Table of crystals that contain magnesium with Young's modulus, bulk modulus, elastic constant C44 and volume per atom

The table lists Young's modulus, bulk modulus, elastic constant C44 and volume per atom for 10 crystals that contain magnesium. I calculated all values with PBE in VASP. Volumes from PBE tend to be a little too large. The densities are therefore slightly too low.

```
crystal        structure  Young's modulus (GPa)  bulk modulus (GPa)  C44 (GPa)  volume per atom (Å³)
MgZnIn4O8          F-43m                  152.4               132.6      69.73                13.249
MgTiGeSnO6            R3                  142.2               102.1      44.47                12.114
Mg2Si       antifluorite                  107.7                54.8      45.40                21.436
MgCd2Se2S          P-3m1                   85.3                64.6      32.18                21.799
Mg2Pt       antifluorite                   68.8                69.7      23.03                20.626
LiMg2Hg          Heusler                   67.8                43.2      47.36                19.505
MgZn2Te2Se          P3m1                   49.1                42.3      16.16                28.946
Mg3Sb2             P-3m1                   43.9                42.1      13.45                26.616
Mg4TeSe3             R3m                   40.5                41.8      12.79                28.654
MgZnCd2Te4           I-4                   39.1                36.8      20.03                33.997
```

Of all entries, MgZnCd2Te4 has the largest volume per atom (33.997 Å³) and MgTiGeSnO6 the smallest (12.114 Å³). Where the bulk modulus is higher, the volume per atom is mostly smaller. Compare MgCd2Se2S and LiMg2Hg. The bulk modulus of MgCd2Se2S is higher (64.6 GPa against 43.2 GPa), but its volume per atom, 21.799 Å³, is larger than that of LiMg2Hg, 19.505 Å³. Averaged over the 3 crystals that contain tellurium, the volume per atom is 30.532 Å³. For the others it is 19.335 Å³.